# A comparison of mean nearest-neighbour distance and band gap across crystals that contain cadmium

For this report I calculated the mean nearest-neighbour distance and band gap of 9 crystals that contain cadmium, using LDA in CP2K, and the results are gathered in the table below. The band gaps here come from LDA, which usually underestimates them compared with measurement.

| crystal | mean nearest-neighbour distance (Å) | band gap (eV) |
|---|---|---|
| CaCd (CsCl type) | 3.22 | 0.000 |
| Cd2AsI (P3m1) | 2.65 | 0.000 |
| CdZnS2 (P-6m2) | 2.41 | 0.407 |
| Cd3HgS4 (P-43m) | 2.51 | 0.458 |
| Cd4HgSe2S3 (R3m) | 2.53 | 0.000 |
| CdPbI4 (R-3m) | 3.07 | 1.706 |
| Zn3Cd2Te5 (R3m) | 2.65 | 0.839 |
| Cd2SnSeS2 (Imm2) | 2.73 | 0.000 |
| CdTe (zinc blende) | 2.79 | 0.681 |

No clear trend links the mean nearest-neighbour distance to the band gap in this set of results.